Band gap, work function and surface energy of films that contain phosphorus

Below you find the band gap, work function and surface energy of 16 films that contain phosphorus. None of these values were measured. They were calculated with r2SCAN in GPAW 26.7.0.

| crystal | crystal structure | film | band gap (eV) | work function (eV) | surface energy (J/m²) |
|---|---|---|---|---|---|
| MoP(11-20) | WC type | 6.4 Å | 0.0 | 4.6 | 2.5 |
| CoP(100) | Pnma | 10.0 Å | 0.0 | 5.2 | 2.1 |
| AlP(10-10) | NiAs type | 12.4 Å | 0.0 | 5.9 | 1.2 |
| TaNbAsP(010) | Pc | 4.8 Å | 0.0 | 4.6 | 1.8 |
| WP(001) | Pnma | 6.2 Å | 0.0 | 4.9 | 2.3 |
| TaAsP(100) | C2/m | 12.0 Å | 0.0 | 4.8 | 1.7 |
| NbP2(100) | C2/m | 11.6 Å | 0.0 | 3.7 | 2.3 |
| In3AsP2(100) | I4/mmm | 3.9 Å | 0.0 | 4.7 | 0.5 |
| NbAsP(100) | C2/m | 11.9 Å | 0.0 | 3.8 | 2.2 |
| TaNbP2(010) | Pmm2 | 5.0 Å | 0.0 | 4.6 | 2.8 |
| SrSnP(100) | P4/nmm | 8.6 Å | 0.0 | 3.3 | 0.8 |
| MoP2(010) | Cmc2_1 | 5.6 Å | 0.0 | 4.9 | 1.3 |
| NiSi2P3(100) | Imm2 | 5.2 Å | 0.0 | 5.2 | 1.0 |
| Ru2P(111) | antifluorite | 6.3 Å | 0.0 | 4.6 | 1.9 |
| NbP(110) | I4_1md | 4.7 Å | 0.0 | 4.6 | 2.1 |
| Na3P(10-10) | P6_3/mmc | 17.1 Å | 0.0 | 3.0 | 0.9 |

Next, compare the surface energy with the work function. In this table, the two show no clear relation. The table contains 5 crystals that contain niobium. For these, the mean surface energy comes to 2.2 J/m². For all others it comes to 1.5 J/m². The surface energy is highest for TaNbP2(010). Its value is 2.8 J/m². The surface energy is lowest for In3AsP2(100). Its value is 0.5 J/m².